# Shortest interatomic distance and volume per atom of crystals of two elements, calculated

We calculated shortest interatomic distance and volume per atom for 16 crystals of two elements. The runs used PBEsol in the unnamed code. Results are in the table. Note on the mass column: it is taken from the formula and was not calculated.

<table>
<tr><th>crystal</th><th>shortest distance (Å)</th><th>mean atomic mass (u)</th><th>volume per atom (Å³)</th></tr>
<tr><td>KCl (rock salt)</td><td>3.121</td><td>37</td><td>30.4</td></tr>
<tr><td>SnPt3 (Cu3Au type)</td><td>2.833</td><td>176</td><td>16.1</td></tr>
<tr><td>BaO (NiAs type)</td><td>2.739</td><td>77</td><td>20.5</td></tr>
<tr><td>TiPd (Pmma)</td><td>2.709</td><td>77</td><td>15.1</td></tr>
<tr><td>CuPd (CsCl type)</td><td>2.565</td><td>85</td><td>13.0</td></tr>
<tr><td>Cu3Sn (Pmmn)</td><td>2.564</td><td>77</td><td>13.8</td></tr>
<tr><td>WSi2 (P6_222)</td><td>2.555</td><td>80</td><td>13.3</td></tr>
<tr><td>NiSb (NiAs type)</td><td>2.534</td><td>90</td><td>16.9</td></tr>
<tr><td>LaCo5 (P6/mmm)</td><td>2.426</td><td>72</td><td>13.8</td></tr>
<tr><td>Mn3Ir (P6_3/mmc)</td><td>2.402</td><td>89</td><td>11.3</td></tr>
<tr><td>TiBe2 (cubic Laves)</td><td>2.252</td><td>22</td><td>10.8</td></tr>
<tr><td>NbN (rock salt)</td><td>2.190</td><td>53</td><td>10.5</td></tr>
<tr><td>Ni2P (P-62m)</td><td>2.181</td><td>49</td><td>10.8</td></tr>
<tr><td>BAs (P4_2/mnm)</td><td>2.045</td><td>43</td><td>14.3</td></tr>
<tr><td>Cr2C (P4/nmm)</td><td>2.032</td><td>39</td><td>8.9</td></tr>
<tr><td>VN (Pm-3m)</td><td>1.951</td><td>32</td><td>9.9</td></tr>
</table>

Sorting by shortest interatomic distance roughly sorts by volume per atom too. A larger shortest interatomic distance mostly means a larger volume per atom. The trend fails for CuPd and BAs. Of the two, CuPd has the larger shortest interatomic distance, at 2.565 Å against 2.045 Å. Yet its volume per atom of 13.0 Å³ is smaller than the 14.3 Å³ of BAs. The volume per atom of KCl is the largest in the set (30.4 Å³). The volume per atom of Cr2C is the smallest (8.9 Å³).